The density of states near the Fermi level and maximum atomic spin moment of point defects in crystals that contain manganese

Here we compare 8 point defects in crystals that contain manganese by their density of states near the Fermi level and maximum atomic spin moment. The values are not measured but calculated, with LDA in SIESTA 5.4.2. The calculations use structures that had previously been relaxed with r2SCAN.

```
crystal,crystal structure,defect,DOS within 0.4 eV of the Fermi level (states/eV per atom),max. spin moment of an atom (μB)
MnFe2Ni9,Cmmm,5.56% Ag,0.9,3.345
Ti3Mn8Al,P3m1,"Mn vacancy (site 1 of 4), cell of 35 atoms",1.2,1.036
MnAlGe,P4/nmm,12.5% Si,0.6,2.092
Sc2MnPt9,P4/mmm,"Pt vacancy (site 4 of 4), cell of 23 atoms",0.7,3.745
MnAl2FeRh4,P4/mmm,"Co-doped, cell of 32 atoms",0.7,3.668
MnPt3,Cu3Au type,"Ga-doped, cell of 32 atoms",0.8,3.772
MnB2,P6/mmm,"Cu-doped, cell of 24 atoms",0.4,2.414
MnFeCo3Ni3,P4mm,8.33% Pd,1.4,2.663
```

The largest maximum atomic spin moment in the table belongs to Ga-doped MnPt3, at 3.772 μB, and the smallest to the Mn vacancy in Ti3Mn8Al, at 1.036 μB. Ordering the crystals by density of states near the Fermi level does not bring any evident order to their maximum atomic spin moment.